### Crystals of space group Pm-3m and their volume per atom, Poisson's ratio and formation energy

The table lists 8 crystals of space group Pm-3m together with their volume per atom, Poisson's ratio and formation energy, as calculated with MACE-MPA-0 in MACE. The mean atomic mass is given by the formula of each crystal and is not an output of the calculations.

\begin{tabular}{lrrrr}
\hline
crystal & volume per atom (Å³) & mean atomic mass (u) & Poisson's ratio & formation energy (eV/atom) \\
\hline
CeZr3O8 & 11.96 & 45.15 & 0.33 & -3.48 \\
NbO & 12.78 & 54.45 & 0.33 & -2.08 \\
MgZn3O4 & 10.08 & 35.56 & 0.31 & -1.79 \\
Cd4SeS3 & 21.58 & 78.10 & 0.31 & -0.50 \\
CdPb3S4 & 25.79 & 107.78 & 0.29 & -0.49 \\
Y4BiSb3 & 30.54 & 116.24 & 0.25 & -1.10 \\
Li4I3Br & 26.15 & 61.05 & 0.24 & -1.39 \\
Ge4Te3S & 25.54 & 88.17 & 0.24 & -0.09 \\
\hline
\end{tabular}

Where the volume per atom is larger, the Poisson's ratio is usually lower. NbO and MgZn3O4 go against this. The volume per atom of NbO is larger (12.78 Å³ versus 10.08 Å³), but its Poisson's ratio, 0.33, is higher than the 0.31 of MgZn3O4. Averaged over the 3 crystals that contain oxygen, the Poisson's ratio is 0.32. The other crystals average 0.27.